For 8 crystals of space group R3m that contain carbon, the bulk modulus, Debye temperature, formation energy and Young's modulus were calculated with PET-OMAD-S, using UPET, and are listed below.

\begin{tabular}{lrrrr}
\hline
crystal & bulk modulus (GPa) & elastic Debye temperature (K) & formation energy (eV/atom) & Young's modulus (GPa) \\
\hline
Hf2Ti2CN3 & 251.7 & 609.6 & -1.711 & 403.7 \\
Zr2Ti2CN3 & 238.3 & 720.2 & -1.687 & 369.2 \\
Zr2Ta2SiC3 & 199.2 & 433.3 & -0.760 & 235.8 \\
TiNbSiC & 172.3 & 466.6 & -0.702 & 165.6 \\
TiRuCN & 258.7 & 509.2 & -0.531 & 213.4 \\
TaVWC2 & 270.6 & 461.2 & -0.439 & 325.6 \\
Si7C3 & 123.6 & 660.3 & 0.173 & 164.7 \\
SiSn2C5 & 149.2 & 414.5 & 1.039 & 122.2 \\
\hline
\end{tabular}

The formation energy ranges from −1.711 eV/atom for Hf2Ti2CN3 to 1.039 eV/atom for SiSn2C5. Ordering the crystals by formation energy shows that the Young's modulus is generally lower where the formation energy is higher. TaVWC2 and TiNbSiC depart from this tendency. The formation energy of TaVWC2 is higher (−0.439 eV/atom against −0.702 eV/atom), but its Young's modulus is higher (325.6 GPa against 165.6 GPa). Averaged over the 3 crystals that contain nitrogen, the formation energy is −1.310 eV/atom. For the remaining crystals it is −0.138 eV/atom.